Calculated band gap and effective electron mass for crystals of four elements

For this comparison I took 19 crystals of four elements and calculated their band gap and effective electron mass with rSCAN, using VASP. I used crystal structures that had already been relaxed with r2SCAN. I include the mean atomic mass for reference. It depends only on the formula.

```
crystal      structure  band gap (eV)  mean atomic mass (u)  electron mass (mₑ)
LaLuAl2O6          R32          5.379                 46.38               1.482
SrCaHf2O6        Fm-3m          4.273                 58.07               0.507
Ba2SrHf3O9        Cmmm          4.211                 69.45               0.486
LuTa2InO8           P2          4.185                 64.97               1.916
SrCaZr2O6        Fm-3m          3.858                 40.61               0.522
Ga2SiGeO7           Cm          3.512                 32.01               0.347
Si2GeSnO8           Pm          3.087                 31.29               0.357
Sr2ZrTiO6         Pmm2          2.825                 41.03               1.925
Al4GaInN6           Cm          2.813                 31.38               0.275
SrCaSn2O6        Fm-3m          2.390                 46.11               0.237
CsLaSi2O6       P4/mmm          2.067                 42.40               0.271
MgCd5SeS5         P31m          1.801                 68.80               0.172
Zn3TeSeS          Imm2          1.584                 72.46               0.141
ZnCd5SeS5         P31m          1.540                 72.23               0.149
Si2SnPbO8           Pm          1.272                 42.51               0.316
YScBN3            Imm2          1.089                 31.12               0.432
Al2Ga2SbAs3         Pm          0.963                 67.49               0.119
AlGa2SbAs2       I-4m2          0.663                 73.01               0.063
Sc4GeSnTe8        C222          0.445                 99.43               0.478
```

Sr2ZrTiO6 has the largest effective electron mass here (1.925 mₑ), while AlGa2SbAs2 sits at the other end with 0.063 mₑ. Crystals with a larger effective electron mass mostly turn out to have a larger band gap as well. The rule does not hold for Sc4GeSnTe8 compared with SrCaSn2O6. Its effective electron mass is larger (0.478 mₑ versus 0.237 mₑ), but its band gap is smaller (0.445 eV versus 2.390 eV). Likewise, Sr2ZrTiO6 has a larger effective electron mass than Ba2SrHf3O9 (1.925 mₑ and 0.486 mₑ), while the band gap of Sr2ZrTiO6, 2.825 eV, is smaller than the 4.211 eV of Ba2SrHf3O9.